For this exercise we took 13 films with (11-20) faces that contain silicon and calculated their ionisation energy and minimum direct gap with r2SCAN, using the unnamed code. The results are in the table.

```
crystal	crystal structure	film	ionisation energy (eV)	minimum direct gap (eV)
ZnSiO3(11-20)	R-3	9.5 Å	7.43	3.59
Si(11-20)	P6_3/mmc	3.8 Å, H-capped	5.82	3.46
Si3Sn(11-20)	P3m1	6.0 Å, H-capped	5.26	2.62
Si2Ge3Sn(11-20)	P3m1	4.0 Å, H-capped	5.12	2.30
SiGe(11-20)	wurtzite	11.9 Å, H-capped	4.60	1.85
Si3Ge(11-20)	R3m	5.8 Å, H-capped	4.92	1.72
Si3Ge4C(11-20)	R3m	3.7 Å	5.10	0.95
CuSiAsS(11-20)	R3m	7.5 Å	5.35	0.92
Al4SiC2(11-20)	–	7 Å, Si at the surface	4.22	0.72
SiC2(11-20)	P3m1	5.9 Å	5.18	0.71
Al8SiGeC4(11-20)	–	7 Å, Ge at the surface	4.26	0.70
SnGeSiC(11-20)	R3m	7.5 Å	4.72	0.44
Si9Pb(11-20)	R3m	5.9 Å	4.07	0.33
```

When we sorted the crystals by ionisation energy, the minimum direct gap mostly rose along with it: where the ionisation energy was higher, the minimum direct gap was usually larger too. Not all crystals followed this. Compared with SiGe(11-20), SiC2(11-20) had a higher ionisation energy, 5.18 eV against 4.60 eV, and still a smaller minimum direct gap, 0.71 eV against 1.85 eV.